This table lists 9 crystals that contain magnesium together with their Poisson's ratio and volume per atom, each computed with PBE as implemented in SIESTA.

| crystal | structure | Poisson's ratio | volume per atom (Å³) |
|---|---|---|---|
| MgZnCd2Te4 | Cm | 0.3406 | 33.737 |
| La2MgZn | P4/mmm | 0.2595 | 28.696 |
| La2MgAu2Sn | P3m1 | 0.3729 | 26.724 |
| LiMgSn | half-Heusler | 0.3051 | 22.714 |
| Mg3As2 | P-3m1 | 0.3555 | 21.974 |
| Mg2Si | antifluorite | 0.1794 | 21.697 |
| Li2MgBi | P4/mmm | 0.1843 | 21.478 |
| MgS2 | C2/m | 0.3717 | 21.277 |
| MgZn2CdO4 | P3m1 | 0.3711 | 13.463 |

The data provide no clear evidence of a correlation between the volume per atom and the Poisson's ratio. The volume per atom of Mg3As2 (21.974 Å³) is very close to that of Mg2Si (21.697 Å³), whereas their Poisson's ratios are distinctly different, at 0.3555 and 0.1794 respectively. MgZnCd2Te4 shows the largest volume per atom of the set (33.737 Å³). At the other end lies MgZn2CdO4, with 13.463 Å³.